The calculations used PBEsol in VASP and cover 11 point defects in crystals that contain aluminium. For each, the table gives the density of states near the Fermi level and defect formation energy.

| crystal | crystal structure | defect | DOS within 0.4 eV of the Fermi level (states/eV per atom) | defect formation energy (eV) |
|---|---|---|---|---|
| TiAl | P4/mmm | Ti-on-Al antisite, cell of 32 atoms | 0.941 | 1.77 |
| AlFe2Mo | I4/mmm | Al-on-Mo antisite, cell of 32 atoms | 0.685 | −1.13 |
| Nb2Al | P6_3/mmc | Al-on-Nb antisite (14-fold site), cell of 36 atoms | 0.683 | 0.44 |
| Ti3Al8Mo | Imm2 | Al vacancy (site 7 of 8), cell of 23 atoms | 0.567 | 1.73 |
| Zr4Al2CN | P-3m1 | Al vacancy, cell of 31 atoms | 0.468 | 2.86 |
| Al5Cu | Cmmm | Cu vacancy, cell of 35 atoms | 0.388 | 0.77 |
| Al2Cu | Cmcm | Cu vacancy, cell of 35 atoms | 0.339 | 0.66 |
| Al5Co2 | P6_3/mmc | Al-on-Co antisite (6-fold site), cell of 28 atoms | 0.335 | 4.58 |
| Al3Cu2 | C2/m | Al-on-Cu antisite, cell of 35 atoms | 0.306 | 0.66 |
| Al6Cu5Rh | Pmmm | Rh-on-Cu antisite (next to 8 Al and 6 Cu), cell of 24 atoms | 0.250 | −2.04 |
| Mg2AlB6 | P6/mmm | N interstitial, cell of 37 atoms | 0.145 | 1.21 |

The data give no clear sign that the density of states near the Fermi level depends on the defect formation energy.